Calculations with SevenNet-0 in SevenNet give the density, longitudinal speed of sound and lattice parameter a of the 6 crystals of space group I422 collected in the table. Note the difference in kind: the mean atomic mass comes from the formula, not from the calculations.

| crystal | density (g/cm³) | longitudinal speed of sound (km/s) | a (Å) | mean atomic mass (u) |
|---|---|---|---|---|
| CoHgPb4 | 11.613 | 2.214 | 7.53 | 181 |
| MnRuSn4 | 8.546 | 3.244 | 6.53 | 105 |
| SrCaPd8Sn4 | 8.431 | 3.917 | 8.21 | 104 |
| SrCaCo8Sn4 | 7.500 | 3.799 | 7.83 | 77 |
| Al4CuIr | 6.557 | 4.353 | 5.95 | 61 |
| CaPbB4C4 | 4.848 | 5.640 | 5.35 | 34 |

By and large, the longitudinal speed of sound falls as the mean atomic mass rises in this table, so that a higher mean atomic mass usually means a lower longitudinal speed of sound. The tendency has exceptions. One is SrCaPd8Sn4, which has a higher mean atomic mass than SrCaCo8Sn4 (104 u against 77 u) but a longitudinal speed of sound of 3.917 km/s, higher than the 3.799 km/s of SrCaCo8Sn4.

The highest longitudinal speed of sound in the table belongs to CaPbB4C4, at 5.640 km/s, and the lowest to CoHgPb4, at 2.214 km/s. The 3 crystals that contain calcium have a mean longitudinal speed of sound of 4.452 km/s, the others one of 3.270 km/s.